## Crystals that contain iodine: calculated minimum direct gaps

Using HSE06@PBE within GPAW 26.7.0, we calculated the minimum direct gaps of 16 crystals that contain iodine. The results are collected in the table. Structural relaxation preceded the present calculations and was carried out with rev-vdW-DF2. The mean atomic mass is fixed by the chemical formula and therefore does not depend on the calculations.

```
crystal,structure,minimum direct gap (eV),mean atomic mass (u)
Ge2IN,Pmn2_1,1.433,71.5
SrIBr,P3m1,5.036,98.1
InI,Cmcm,1.660,120.9
GeI2,CdI2 type,2.605,108.8
LiI,I4/mmm,5.196,66.9
PbIF,P4/nmm,2.517,117.7
Ag2PbBiI,P3m1,0.863,151.8
Ag2PbAsI,P3m1,1.232,125.0
HI,Cmc2_1,4.783,64.0
Sr3SnI8,P3m1,2.783,116.4
Ge3SnI8,P-6m2,2.607,112.6
Ag2PbSbI,P3m1,1.145,134.3
KI,Cmcm,4.675,83.0
SnPbI2Br2,Pm,2.438,123.3
IF3,Cmc2_1,3.339,46.0
Ge3SnI8,P3m1,2.232,112.6
```

The minimum direct gap generally runs counter to the mean atomic mass, being smaller in crystals whose mean atomic mass is higher. One departure from the trend concerns Sr3SnI8 and Ge2IN: the mean atomic mass of Sr3SnI8 is higher (116.4 u versus 71.5 u), yet its minimum direct gap (2.783 eV) is larger than that of Ge2IN (1.433 eV). Similarly, SrIBr and IF3 depart from the trend: although the mean atomic mass of SrIBr is higher (98.1 u compared with 46.0 u), its minimum direct gap is larger (5.036 eV versus 3.339 eV). Among the crystals considered, LiI has the largest minimum direct gap (5.196 eV), while Ag2PbBiI has the smallest (0.863 eV). Crystals that contain silver, 3 in number, show a mean minimum direct gap of 1.080 eV, whereas the others show a mean of 3.177 eV.